## Table of ionisation energy and electron affinity for sheets that contain bismuth

The table lists the ionisation energy and electron affinity of 9 sheets that contain bismuth, as calculated with LDA in CP2K.

```
crystal	form	ionisation energy (eV)	electron affinity (eV)
BiSbS3	2 layers	5.71	5.2
Bi2Se3	parallel, Se over a deeper Se	5.68	5.3
Bi2TeSe2	2 layers	5.60	5.0
Bi2Sb4Te3Se6	single layer	5.52	4.8
PbBi2Te4	single layer	5.48	4.5
BiSbTeSe2	turned 180°, Se over Se	5.47	4.8
InBiTe2Se	single layer	5.42	5.2
GeBi2Te4	single layer	5.27	4.3
Bi2Te3	parallel, Te over a deeper Te	5.20	4.7
```

An electron affinity of 5.3 eV is calculated for Bi2Se3, the largest value in the table. The smallest, 4.3 eV, belongs to GeBi2Te4. Crystals with a higher ionisation energy tend to have a larger electron affinity as well. This does not hold for Bi2Sb4Te3Se6 and InBiTe2Se. The ionisation energy of Bi2Sb4Te3Se6 is higher, 5.52 eV against 5.42 eV, while its electron affinity is smaller, 4.8 eV against 5.2 eV.